### Calculated distance to the site's neighbours and gap between filled and empty levels of point defects in crystals that contain tantalum

The table lists the distance to the site's neighbours and gap between filled and empty levels of 18 point defects in crystals that contain tantalum, calculated with r2SCAN in the unnamed code.

```
crystal    crystal structure                      defect  mean distance to neighbours (Å)  gap between filled and empty levels (eV)
Ta2O5                   Pmmn                      25% Al                           1.9060                                      0.00
LiTaO3                   R3c  Ru-doped, cell of 40 atoms                           2.1284                                      0.00
Ta2VO6              P4_2/mnm  Bi-doped, cell of 36 atoms                           2.2835                                      0.00
Li2TaNbO6                 R3   W-doped, cell of 40 atoms                           1.9457                                      0.00
TaNb2N3                   Cm  Hf-doped, cell of 36 atoms                           2.2584                                      0.00
TaP                   I4_1md  As-doped, cell of 36 atoms                           2.5778                                      0.00
Ba5Ta4O15              P-3m1   Y-doped, cell of 24 atoms                           2.7735                                      0.00
TaInO4                  P2/c                     12.5% P                           2.5261                                      0.00
TaNbP2                  Imm2                    11.1% Ti                           2.5195                                      0.00
TaAs                  I4_1md   V-doped, cell of 36 atoms                           2.5602                                      0.00
Ta3NbN4O4                 Cm                       25% C                           2.0040                                      0.09
ScTaO4                  P2/c                      25% Ir                           1.9734                                      0.17
TaBiO4                   P-1  Hf-doped, cell of 24 atoms                           2.0881                                      0.17
YScTa2O8                  P2                     6.25% F                           2.2044                                      0.32
TaNbO5                    Pm   N-doped, cell of 28 atoms                           1.9884                                      1.32
TaNO                    C2/m  Bi-doped, cell of 48 atoms                           2.1926                                      1.65
CaTa4O11              P6_322   S-doped, cell of 32 atoms                           2.4490                                      2.85
YTaO4                   C2/c  Lu-doped, cell of 24 atoms                           2.3330                                      4.65
```

The data give no consistent trend linking gap between filled and empty levels to distance to the site's neighbours. The distance to the site's neighbours ranges from 1.9060 Å for Ta2O5 with 25% Al to 2.7735 Å for Y-doped Ba5Ta4O15. Averaged over the 14 crystals that contain oxygen, the distance to the site's neighbours is 2.1997 Å. The other crystals average 2.4790 Å.